The table gives work function and surface energy for 15 films that contain carbon, calculated with PBEsol in GPAW.

| crystal | crystal structure | film | work function (eV) | surface energy (J/m²) |
|---|---|---|---|---|
| Si3C(110) | Imm2 | 16.1 Å | 4.50 | 1.5 |
| HfTiC2(110) | P4/mmm | 8.9 Å | 4.16 | 1.8 |
| TaC(11-20) | WC type | 6.0 Å | 4.01 | 2.9 |
| GeSn2C(10-10) | P6_3mc | 10.1 Å | 4.56 | 0.6 |
| Ta2Nb3WC6(100) | C2/m | 14.1 Å | 4.12 | 3.4 |
| SiC(10-10) | NiAs type | 7.4 Å | 6.06 | 3.2 |
| ZrWC(11-20) | P3m1 | 6.2 Å | 3.30 | 3.0 |
| ZrSiC2(11-20) | P3m1 | 8.3 Å | 4.00 | 1.3 |
| Nb6C5(110) | C2/m | 13.5 Å | 3.36 | 3.0 |
| SrMg2CO(11-20) | P3m1 | 5.6 Å | 3.13 | 1.0 |
| Zr2CO(110) | P4/mmm | 6.9 Å | 2.83 | 1.6 |
| TaNbC2(110) | P4/mmm | 8.9 Å | 3.60 | 1.8 |
| TaNbVC3(010) | Imm2 | 6.6 Å | 3.75 | 1.7 |
| SiGe2C(010) | Cm | 4.7 Å | 4.67 | 0.9 |
| TaNb2C3(001) | I4/mmm | 13.4 Å | 3.63 | 1.7 |

The work function and the surface energy appear unrelated across this table. Mean work function: 4.81 eV for the 4 crystals that contain silicon, 3.68 eV for the rest.